**Films with (10-10) faces that contain copper: work function, surface energy and maximum atomic spin moment**

The table below lists the work function, surface energy and maximum atomic spin moment of 6 films with (10-10) faces that contain copper, all calculated with PBEsol in VASP.

```
crystal           crystal structure    film  work function (eV)  surface energy (J/m²)  max. spin moment of an atom (μB)
CoCu(10-10)               NiAs type   6.4 Å               4.889                    2.0                               1.7
NiCu(10-10)                    R-3m   5.0 Å               4.816                    2.3                               0.6
Co2Cu(10-10)                  P-3m1  10.7 Å               4.608                    2.6                               1.8
CoCuSn2(10-10)                P-3m1   3.4 Å               4.519                    1.2                               0.7
MnInCu4(10-10)               P6_3mc  12.7 Å               4.505                    1.5                               3.9
Al2Co3Cu3(10-10)               R-3m   3.5 Å               4.383                    2.1                               1.4
```

Sorting by maximum atomic spin moment tells little about work function. The two look unrelated in this set.